**Crystals of space group P3m1 that contain sulfur and their maximum zone-centre phonon frequency without LO shift and bulk modulus**

The table lists the maximum zone-centre phonon frequency without LO shift and bulk modulus of 17 crystals of space group P3m1 that contain sulfur. All values were calculated with MACE-MPA-0+D3(BJ) in MACE.

| crystal | max. phonon at Γ, no LO shift (cm⁻¹) | bulk modulus (GPa) |
|---|---|---|
| Sn3Se2S4 | 337 | 35 |
| Mg2ZnTe2S | 357 | 42 |
| Sn4TeS7 | 310 | 36 |
| Mg3Cd3Se5S | 351 | 47 |
| MgZnCdS3 | 366 | 63 |
| Ga8Se5S3 | 329 | 38 |
| Zr2Se3S | 302 | 34 |
| GaIn3Se2S2 | 283 | 31 |
| Zr2TiSe3S3 | 324 | 41 |
| Sn5SeS9 | 351 | 41 |
| VSnS4 | 361 | 45 |
| Sn2SeS3 | 340 | 38 |
| GaTlSeS | 287 | 29 |
| Hf5SeS9 | 332 | 43 |
| Ga8Te2Se3S3 | 310 | 34 |
| Zn3Cd2HgS6 | 320 | 64 |
| In8Se7S | 261 | 28 |

Zn3Cd2HgS6 has the highest bulk modulus in the table, 64 GPa. In8Se7S has the lowest, 28 GPa. Crystals with a higher maximum zone-centre phonon frequency without LO shift mostly have a higher bulk modulus as well. An exception is Sn5SeS9. Its maximum zone-centre phonon frequency without LO shift of 351 cm⁻¹ is higher than the 320 cm⁻¹ of Zn3Cd2HgS6. Its bulk modulus of 41 GPa is lower than the 64 GPa of Zn3Cd2HgS6. Among these crystals, 3 contain cadmium. Their mean bulk modulus is 58 GPa. For the rest it is 37 GPa. Compare Zr2TiSe3S3 and Zn3Cd2HgS6. Their maximum zone-centre phonon frequency without LO shift is almost equal, at 324 cm⁻¹ and 320 cm⁻¹. Their bulk modulus differs, at 41 GPa and 64 GPa. Some of these crystals exist only on paper. Calculations of this kind do not show which of them can be made.